## Sheets that contain arsenic: ionisation energy, band gap and mean nearest-neighbour distance

We have now calculated the ionisation energy, band gap and mean nearest-neighbour distance for 6 sheets that contain arsenic, using PBE+D3(BJ) in CP2K 2026.2, and the results are collected in the table.

```
crystal          form  ionisation energy (eV)  band gap (eV)  mean nearest-neighbour distance (Å)
BAs      single layer                     5.0           0.76                                 1.95
PbAsSe   single layer                     5.7           0.88                                 2.58
SnAsSe   single layer                     5.8           1.76                                 2.54
GeAsSe   single layer                     5.6           1.89                                 2.41
AsI3         2 layers                     6.1           2.05                                 2.88
As2O3    single layer                     6.0           3.86                                 1.83
```

At the top end of the band gap column is As2O3 (3.86 eV), and at the bottom end is BAs (0.76 eV). Where the band gap is larger, the ionisation energy is usually higher too. Compare GeAsSe with PbAsSe. The band gap is larger for GeAsSe (1.89 eV against 0.88 eV), but the ionisation energy of GeAsSe is lower (5.6 eV against 5.7 eV).